Here are 8 point defects in crystals that contain gallium with their distance to the site's neighbours and change in volume per atom. The values were calculated with PBEsol, using VASP 6.6.1.

```
crystal	crystal structure	defect	mean distance to neighbours (Å)	change in volume (%)
AlGaPN	Pmm2	25% Si	2.3451	9.5
Al2Ga2Sb3As	Pm	25% Pb	2.8748	4.1
GaAlAs2	Cm	25% Se, −0.8% biaxial strain in the (100) plane	2.5286	2.2
Al4Ga2AsP5	Cm	Pb-doped, cell of 36 atoms	2.6692	2.1
GaIn3P4	R3m	Pb-doped, cell of 32 atoms	2.6487	1.5
ScAlGa2N4	P-42m	6.25% C	2.0304	0.8
GaAlP2	P3m1	Si-doped, cell of 36 atoms	2.3926	0.6
AlGa2In3Sb6	P3m1	Mg-doped, cell of 36 atoms	2.7522	-0.4
```

Of the crystals in the table, Al2Ga2Sb3As with 25% Pb has the largest distance to the site's neighbours (2.8748 Å) and ScAlGa2N4 with 6.25% C the smallest distance to the site's neighbours (2.0304 Å). I could not find any clear connection between the distance to the site's neighbours and the change in volume per atom in these crystals. Averaged over the 3 crystals that contain arsenic, the distance to the site's neighbours is 2.6909 Å. For the remaining crystals the mean is 2.4338 Å.